The table below lists the maximum gap near the Fermi level and defect formation energy of 15 point defects in crystals that contain aluminium, all calculated with PBE in VASP.

```
crystal	crystal structure	defect	max. gap near the Fermi level (eV)	defect formation energy (eV)
AlN	P6_3/mmc	N interstitial, cell of 49 atoms	2.4	7.39
GaAlN2	P3m1	Al-on-Ga antisite, cell of 36 atoms	2.8	-1.91
Al2GaInO6	R3	Al-on-In antisite, cell of 40 atoms	3.0	-3.49
GaAlP2	R3m	Al-on-Ga antisite, cell of 28 atoms	1.6	-0.42
Al3As2P	P3m1	P-on-As antisite (site 1 of 2), cell of 54 atoms	1.4	-0.28
AlIn2N3	Cmc2_1	N vacancy (next to 2 Al and 2 In), cell of 23 atoms	0.9	2.83
YSc6AlN8	C2/m	N vacancy (next to 1 Al, 4 Sc and 1 Y), cell of 31 atoms	0.3	3.10
NaAlO2	R-3m	Na-on-Al antisite, +1.2% biaxial strain in the (0001) plane, cell of 28 atoms	4.6	8.07
Al3InN4	Pm	N vacancy (site 3 of 4), cell of 31 atoms	2.3	4.06
AlGa5N6	P31m	Al interstitial, cell of 37 atoms	1.0	6.76
Al3InSb2P2	Cm	P-on-Sb antisite (next to 4 Al), cell of 32 atoms	0.9	-0.57
Al2SbAs	P-4m2	Sb-on-As antisite, cell of 32 atoms	1.0	0.64
ScAlN2	P3m1	Cu interstitial, cell of 37 atoms	2.0	4.01
Al2AsP	P-4m2	Al-on-P antisite, cell of 32 atoms	0.2	3.98
Ba3AlAs3	Cmce	Li interstitial, cell of 29 atoms	0.7	0.40
```

Sorting the crystals by maximum gap near the Fermi level leaves the defect formation energy scattered, so within this table the two are not clearly related. The 4 crystals that contain arsenic have a mean maximum gap near the Fermi level of 0.8 eV, while the others average 2.0 eV.

We treat the defects as neutral and take their energies for atoms exchanged with the pure elements.